For 12 crystals of space group C222, the table reports the density, maximum zone-centre phonon frequency without LO shift and formation energy. All entries come from PBEsol calculations that we run in the unnamed plane-wave code.

| crystal | density (g/cm³) | max. phonon at Γ, no LO shift (cm⁻¹) | formation energy (eV/atom) |
|---|---|---|---|
| Zr3HfO8 | 5.684 | 785.17 | −3.4853 |
| ZrHf2TiO8 | 6.477 | 823.07 | −3.3958 |
| HfTi3O8 | 5.205 | 828.34 | −3.2158 |
| HfSn3O8 | 6.626 | 756.40 | −2.1184 |
| Ge2SnO6 | 3.627 | 998.72 | −1.4807 |
| TiNb2Si6 | 5.226 | 407.23 | −0.6737 |
| TiTa2Si6 | 7.550 | 417.04 | −0.6283 |
| Nb2VSi6 | 5.420 | 423.75 | −0.6178 |
| TiV2Si6 | 4.560 | 425.82 | −0.6165 |
| Ga2InN3 | 6.487 | 645.81 | −0.3425 |
| CuAuSn8 | 8.337 | 155.95 | −0.0743 |
| GaInSb2 | 7.160 | 153.25 | 0.0001 |

The maximum zone-centre phonon frequency without LO shift ranges from 153.25 cm⁻¹ for GaInSb2 to 998.72 cm⁻¹ for Ge2SnO6. A higher maximum zone-centre phonon frequency without LO shift mostly goes with a lower formation energy in this set.

Ga2InN3 and TiNb2Si6 illustrate a departure: the maximum zone-centre phonon frequency without LO shift is 645.81 cm⁻¹ for Ga2InN3 and 407.23 cm⁻¹ for TiNb2Si6, but the formation energy of Ga2InN3 (−0.3425 eV/atom) is higher than that of TiNb2Si6 (−0.6737 eV/atom). Along the series TiV2Si6 425.82 cm⁻¹, TiNb2Si6 407.23 cm⁻¹, TiTa2Si6 417.04 cm⁻¹, only one element changes, moving down a group, but the maximum zone-centre phonon frequency without LO shift neither rises nor falls throughout.